## Crystals that contain oxygen: band gaps

For 10 crystals that contain oxygen, we calculated the band gaps with PBE in Elk, and the results are listed in the table. Keep in mind that the structures were not relaxed with the same method: the relaxation was done with PBEsol. Unlike the other columns, the mean atomic mass needs no calculation, since the formula alone fixes it.

```
crystal             band gap (eV)  mean atomic mass (u)
Ti2O3 (R-3c)                  0.0                 28.75
NaLiO2 (P4/mmm)               0.0                 15.48
InCd2SbO2 (I4/mmm)            0.0                 82.23
GaCuSeO (P3m1)                0.0                 57.06
Zn3O4 (Fd-3m)                 0.0                 37.16
Ca4Bi2O (I4/mmm)              0.8                 84.90
Zr2TiO6 (I4/mmm)              1.5                 36.26
AlGaIn2O6 (R3)                2.2                 42.23
Si2GeSnO8 (Immm)              2.5                 31.29
ZrO2 (P4_2/nmc)               4.0                 41.07
```

In this table there is no clear relation between mean atomic mass and band gap.